We calculated surface energy and band gap for 6 films with (110) faces with PBE+D3(BJ), using VASP 6.6.1. The table gives the results.

| crystal | crystal structure | film | surface energy (J/m²) | band gap (eV) |
|---|---|---|---|---|
| ZnS(110) | zinc blende | 9.5 Å | 0.682 | 2.4 |
| GaAs(110) | zinc blende | 6.0 Å | 0.852 | 0.2 |
| ZnTe(110) | zinc blende | 10.9 Å | 0.466 | 1.7 |
| AlN(110) | rock salt | 4.3 Å | 4.082 | 0.0 |
| AlSb(110) | zinc blende | 19.5 Å | 0.757 | 0.6 |
| LiCl(110) | rock salt | 7.2 Å | 0.514 | 5.1 |

The surface energy ranges from 0.466 J/m² for ZnTe(110) to 4.082 J/m² for AlN(110). Crystals with a larger band gap mostly have a lower surface energy. Against this tendency, ZnS(110) has a larger band gap than ZnTe(110) (2.4 eV against 1.7 eV) and still a higher surface energy (0.682 J/m² against 0.466 J/m²).